Calculated density and density of states near the Fermi level for crystals that contain nitrogen

I ran PBE+D2 calculations in Quantum ESPRESSO for 7 crystals that contain nitrogen and collected their density and density of states near the Fermi level in the table below. The mean atomic mass in the table is not a calculated result. It follows directly from the chemical formula.

```
crystal  structure  density (g/cm³)  DOS within 0.2 eV of the Fermi level (states/eV per atom)  mean atomic mass (u)
Ti4C3N       Pm-3m              5.0                                                      0.224                    30
ZrN      rock salt              7.2                                                      0.337                    53
Mg4N         Pm-3m              2.3                                                      0.362                    22
TiN      rock salt              5.4                                                      0.420                    31
MoN        WC type              9.2                                                      0.535                    55
V2CN        P4/mmm              6.1                                                      0.659                    32
MoN      rock salt              9.0                                                      0.840                    55
```

I find the highest density for MoN (WC type), 9.2 g/cm³, and the lowest density for Mg4N, 2.3 g/cm³. I see a tendency for the mean atomic mass to follow the density: where the density is higher, the mean atomic mass is mostly higher too.